The table lists the substitution energy, change in volume per atom, distance to the site's neighbours and density of states near the Fermi level of 6 rubidium-doped crystals, calculated with PBEsol in the unnamed plane-wave code.

```
crystal	crystal structure	defect	substitution energy (eV)	change in volume (%)	mean distance to neighbours (Å)	DOS within 0.4 eV of the Fermi level (states/eV per atom)
K2AuBr4	P4/mmm	Rb-doped, cell of 28 atoms	-0.04	1.23	3.4511	0.29
K2Ag8Te3Se3	Pmm2	Rb-doped, cell of 32 atoms	-0.03	0.76	3.8902	0.34
Ba2SrSi6	P-1	Rb-doped, cell of 36 atoms	1.73	0.57	3.6687	0.32
BaPtSi3	I4mm	Rb-doped, cell of 25 atoms	2.32	-0.19	3.3404	0.32
BaRuO3	cubic perovskite	Rb-doped, cell of 35 atoms	3.12	-0.67	2.8588	0.66
CsAgF3	I4/mcm	Rb-doped, cell of 30 atoms	0.09	-1.00	3.0838	0.25
```

Of all entries, Rb-doped K2AuBr4 has the largest change in volume per atom, at 1.23 %, while Rb-doped CsAgF3 has the smallest, at -1.00 %. In most pairs of crystals, the one with the larger change in volume per atom also has the larger distance to the site's neighbours. Rb-doped K2AuBr4 goes against this: its change in volume per atom is larger than that of Rb-doped K2Ag8Te3Se3 (1.23 % against 0.76 %), yet its distance to the site's neighbours is smaller (3.4511 Å against 3.8902 Å).

Defects are neutral, and the pure elements serve as the source and sink of atoms.